This table records the formation energy and volume per atom calculated for 8 crystals of space group Pm that contain tin. The unnamed code was used with PBEsol throughout. The mean atomic mass was obtained from the formula of each crystal, not from the calculations.

| crystal | formation energy (eV/atom) | volume per atom (Å³) | mean atomic mass (u) |
|---|---|---|---|
| ZnCd3Sn2O8 | -1.4034 | 12.195 | 54.9 |
| Sn2Pb6Te2Se5S | -0.4527 | 29.100 | 135.2 |
| Ni3Cu3Sn2 | -0.1190 | 13.012 | 75.5 |
| Ni3Au3Sn2 | -0.0913 | 15.663 | 125.6 |
| Ag3Au3Sn2 | -0.0873 | 18.315 | 144.0 |
| Ag2AuSn | -0.0793 | 18.273 | 132.9 |
| Ni3Ag3Sn2 | -0.0058 | 15.396 | 92.1 |
| Sn3C | 0.5157 | 24.458 | 92.0 |

Of the crystals in the table, Sn2Pb6Te2Se5S had the largest volume per atom, at 29.100 Å³, and ZnCd3Sn2O8 the smallest, at 12.195 Å³. The volume per atom tended to follow the mean atomic mass. Crystals whose mean atomic mass was higher generally showed a larger volume per atom. One counterexample was Ni3Au3Sn2, whose mean atomic mass of 125.6 u was higher than that of Sn3C, at 92.0 u. Its volume per atom, 15.663 Å³, was nevertheless smaller than the 24.458 Å³ found for Sn3C. For Ni3Ag3Sn2 the mean atomic mass was 92.1 u and the volume per atom 15.396 Å³. For Sn3C the mean atomic mass was almost the same, 92.0 u, while the volume per atom was clearly different, 24.458 Å³. Of the crystals in the table, 3 contain nickel. Their volume per atom averaged 14.690 Å³, whereas the others averaged 20.468 Å³.